## Results for films with (001) faces that contain cobalt: density of states near the Fermi level and maximum atomic spin moment

We calculated the density of states near the Fermi level and maximum atomic spin moment of 10 films with (001) faces that contain cobalt with WC in FLEUR MaX-R8.1 and give the results in the table. Before these calculations, the structures had been relaxed with PBEsol.

| crystal | crystal structure | film | DOS within 0.2 eV of the Fermi level (states/eV per atom) | max. spin moment of an atom (μB) |
|---|---|---|---|---|
| FeCo2(001) | – | 8 Å, Fe at the surface | 1.0 | 2.69 |
| Fe4Co(001) | I4/mmm | 14.1 Å | 1.1 | 2.85 |
| FeCo4Ru(001) | – | 8 Å, Ru at the surface | 1.2 | 2.20 |
| Co3Ni2(001) | C2/m | 11.6 Å | 1.2 | 1.79 |
| Co4Pt2Rh3(001) | – | 12 Å, Pt at the surface | 1.5 | 1.77 |
| Co2Rh(001) | – | 12 Å, Co at the surface | 1.5 | 1.79 |
| Co4Rh3Ru2(001) | – | 12 Å, Ru at the surface | 1.5 | 1.72 |
| Co(001) | fcc | 5.2 Å | 1.5 | 1.88 |
| Fe2Co4Rh3(001) | – | 12 Å, Fe at the surface | 1.6 | 2.88 |
| CoAg(001) | – | 8 Å, Co at the surface | 1.7 | 1.96 |

There is no clear connection here between the density of states near the Fermi level and the maximum atomic spin moment. The density of states near the Fermi level ranges from 1.0 states/eV per atom for FeCo2(001) up to 1.7 states/eV per atom for CoAg(001).